Density of states near the Fermi level and mean nearest-neighbour distance for a set of crystals that contain lanthanum

We calculated the density of states near the Fermi level and mean nearest-neighbour distance of 10 crystals that contain lanthanum. The method was RPBE, and the program was GPAW 26.7.0. The mean atomic mass needs no calculation. The formula fixes it.

\begin{tabular}{lrrr}
\hline
crystal & DOS within 0.2 eV of the Fermi level (states/eV per atom) & mean atomic mass (u) & mean nearest-neighbour distance (Å) \\
\hline
LaBi3 (Cu3Au type) & 0.6 & 191.5 & 3.59 \\
LaPb3 (Cu3Au type) & 0.7 & 190.1 & 3.56 \\
LaIn3 (Cu3Au type) & 0.5 & 120.8 & 3.42 \\
LaPd3 (Cu3Au type) & 0.3 & 114.5 & 3.02 \\
LaPd2As2 (I4/mmm) & 0.3 & 100.3 & 2.73 \\
LaNi2Sn2 (I4/mmm) & 0.8 & 98.7 & 2.74 \\
LaIrSi3 (I4mm) & 0.3 & 83.1 & 2.57 \\
LaRu2P2 (I4/mmm) & 0.6 & 80.6 & 2.53 \\
LaNi2P2 (I4/mmm) & 0.4 & 63.6 & 2.49 \\
LaAl4 (I4/mmm) & 0.5 & 49.4 & 2.78 \\
\hline
\end{tabular}

LaBi3 has the largest mean nearest-neighbour distance in the table, 3.59 Å. LaNi2P2 has the smallest, 2.49 Å. The table shows a trend. When the mean atomic mass is higher, the mean nearest-neighbour distance is mostly larger too. LaAl4 and LaIrSi3 are a counterexample. With 83.1 u against 49.4 u, LaIrSi3 has the higher mean atomic mass. But its mean nearest-neighbour distance is smaller: 2.57 Å, against 2.78 Å for LaAl4.